## Table: formation energy, maximum zone-centre phonon frequency without LO shift and mean nearest-neighbour distance for crystals of three elements

Below are 9 crystals of three elements with their formation energy, maximum zone-centre phonon frequency without LO shift and mean nearest-neighbour distance. The values were calculated with SevenNet-l3i5, using SevenNet.

| crystal | structure | formation energy (eV/atom) | max. phonon at Γ, no LO shift (cm⁻¹) | mean nearest-neighbour distance (Å) |
|---|---|---|---|---|
| SiGe6O8 | P6_3mc | -1.47 | 811.1 | 1.845 |
| VGaC2 | P3m1 | 0.39 | 779.8 | 1.957 |
| Ca2In2O5 | Ima2 | -2.13 | 632.3 | 2.148 |
| MgBi2O6 | C2/m | -1.08 | 631.4 | 2.067 |
| Hf2CO | R-3m | -1.79 | 619.9 | 2.288 |
| Fe3Co10Pt | P3m1 | 0.08 | 382.5 | 2.438 |
| CuAgF2 | P4/mmm | -0.88 | 260.4 | 2.400 |
| AlInSe3 | R32 | -0.59 | 258.6 | 2.620 |
| MgZn7Te8 | Pm | -0.52 | 254.4 | 2.689 |

On the whole, the mean nearest-neighbour distance is smaller where the maximum zone-centre phonon frequency without LO shift is higher. Ca2In2O5 and MgBi2O6 go against this. The maximum zone-centre phonon frequency without LO shift of Ca2In2O5 is higher (632.3 cm⁻¹ against 631.4 cm⁻¹), but its mean nearest-neighbour distance is larger (2.148 Å against 2.067 Å). MgZn7Te8 has the largest mean nearest-neighbour distance in the table (2.689 Å). The smallest mean nearest-neighbour distance belongs to SiGe6O8 (1.845 Å).